Here are 11 films that contain antimony with their ionisation energy, electron affinity and band gap, all calculated with PBE+D3 in GPAW. I relaxed the crystal structures beforehand with PBEsol, a different method from the one behind these values.

```
crystal,crystal structure,film,ionisation energy (eV),electron affinity (eV),band gap (eV)
Ca2SbCl(11-20),P3m1,9.2 Å,4.059,2.7,1.31
AlGaInSb3(010),Cm,19.9 Å,4.417,3.8,0.62
AlInSbAs(11-20),R3m,8.7 Å,4.781,3.8,0.98
In2SbP(11-20),R3m,8.8 Å,4.840,3.9,0.95
GaBSb2(11-20),P3m1,4.0 Å,4.817,3.9,0.90
AlGa2SbP2(11-20),P3m1,8.0 Å,4.904,4.0,0.93
GaAlSb2(11-20),R3m,8.7 Å,4.696,4.0,0.65
BiSb3(11-20),R3m,6.6 Å,4.338,4.1,0.24
Ga3InSbAs3(010),Cm,10.4 Å,4.818,4.1,0.69
ZnSnSbAs(110),–,"9 Å, As at the surface",4.721,4.4,0.31
ZnSnSbP(110),–,"9 Å, P at the surface",4.872,4.5,0.33
```

The band gap and the electron affinity mostly run against each other. A larger band gap usually comes with a smaller electron affinity. AlGa2SbP2(11-20) and AlGaInSb3(010) go against this: AlGa2SbP2(11-20) has the larger band gap (0.93 eV against 0.62 eV), yet its electron affinity is larger, 4.0 eV against 3.8 eV. Of all the crystals here, ZnSnSbP(110) comes out with the largest electron affinity (4.5 eV), while Ca2SbCl(11-20) has the smallest (2.7 eV).